# Crystals of two elements, calculated elastic constant C12, Poisson's ratio, elastic constant C44 and band gap

The 7 crystals of two elements in the table come with their elastic constant C12, Poisson's ratio, elastic constant C44 and band gap. These are LDA results from VASP.

```
crystal  structure  C12 (GPa)  Poisson's ratio  C44 (GPa)  band gap (eV)
LiH      rock salt      10.54           0.0723       51.5            2.5
Na3Sb        Fm-3m      23.77           0.2850       29.1            0.6
ScAs     rock salt      34.59           0.2479       43.2            0.0
Si3Ge         R-3m      51.13           0.2259       55.1            0.3
WS2       P6_3/mmc      56.46           0.1947       20.6            0.9
TiMo2    CdI2 type     171.13           0.3522       90.4            0.0
WO2         rutile     371.13           0.2930      158.0            0.0
```

A larger band gap mostly goes with a lower Poisson's ratio here. Compare Na3Sb (band gap 0.6 eV, Poisson's ratio 0.2850) with ScAs (band gap 0.0 eV, Poisson's ratio 0.2479). Here the crystal with the larger band gap has the higher Poisson's ratio. Measured band gaps are usually larger than those from LDA.